For 9 crystals that contain phosphorus, the mean nearest-neighbour distance, density of states near the Fermi level and density given below were calculated with r2SCAN using the unnamed plane-wave code. Mean atomic masses in the table follow from the formulas and are not outputs of the calculations.

```
crystal    structure  mean nearest-neighbour distance (Å)  DOS within 0.2 eV of the Fermi level (states/eV per atom)  mean atomic mass (u)  density (g/cm³)
Hf2PC            R3m                               2.2516                                                       0.46                 100.0              8.6
TaWMoP3         P3m1                               2.4693                                                       0.44                  92.3             10.3
TaNbP2        P4/mmm                               2.5248                                                       0.68                  84.0              8.6
TaNb3P4         R-3m                               2.5230                                                       0.72                  72.9              7.5
CrWPO         P4/nmm                               2.2045                                                       0.32                  70.7              7.2
In3PN2          P3m1                               2.2248                                                       0.10                  67.2              6.0
Sr4Al2PN        Amm2                               2.7621                                                       0.39                  56.2              3.2
Cu2SiP2         Pmmm                               2.3460                                                       0.37                  43.4              4.8
AlB3As2P2        R3m                               2.0738                                                       0.11                  33.9              3.8
```

TaNb3P4 shows the highest density of states near the Fermi level in the table (0.72 states/eV per atom), while In3PN2 shows the lowest density of states near the Fermi level (0.10 states/eV per atom). In most pairs of crystals, the one whose mean nearest-neighbour distance is larger also has the higher density of states near the Fermi level. One departure from the trend concerns Sr4Al2PN and Hf2PC. The mean nearest-neighbour distance is 2.7621 Å for Sr4Al2PN and 2.2516 Å for Hf2PC, while the density of states near the Fermi level is 0.39 states/eV per atom and 0.46 states/eV per atom respectively, so the density of states near the Fermi level of Sr4Al2PN is lower. Of the entries, 3 contain tantalum. Their density of states near the Fermi level averages 0.61 states/eV per atom, against 0.29 states/eV per atom for the others. The mean nearest-neighbour distance hardly distinguishes Hf2PC from In3PN2, at 2.2516 Å and 2.2248 Å, whereas the density of states near the Fermi level differs clearly: 0.46 states/eV per atom against 0.10 states/eV per atom.